## Calculated formation energy, lattice parameter a and density of crystals of space group Pm-3m that contain oxygen

The following table gives calculated values of the formation energy, lattice parameter a and density for 10 crystals of space group Pm-3m that contain oxygen. All calculations were carried out with PBEsol in ABINIT 10.8.3.

```
crystal	formation energy (eV/atom)	a (Å)	density (g/cm³)
Mg3ZnO4	-2.424	4.2320	4.432
Li8SO3	-1.634	4.8844	1.932
La3SnO	-1.608	4.9873	7.381
Sc3InO	-1.588	4.3924	5.206
Y3InO	-1.535	4.7198	6.278
La3InO	-1.491	5.0099	7.231
Li8S3O	-1.415	5.4071	1.762
Na3AuO	-0.762	4.5449	4.987
K3AuO	-0.682	5.1958	3.910
Rb3AuO	-0.616	5.4709	4.760
```

Of all the crystals listed, Rb3AuO had the largest lattice parameter a and Mg3ZnO4 the smallest. As a tendency, the lattice parameter a increased along with the formation energy across the table. An exception was found in Na3AuO and La3SnO. Although the formation energy was higher for Na3AuO (-0.762 eV/atom) than for La3SnO (-1.608 eV/atom), the lattice parameter a of Na3AuO was smaller: 4.5449 Å against 4.9873 Å. Sc3InO and Li8SO3 also ran against the tendency. Sc3InO had the higher formation energy, -1.588 eV/atom against -1.634 eV/atom, but its lattice parameter a was smaller, 4.3924 Å compared with 4.8844 Å.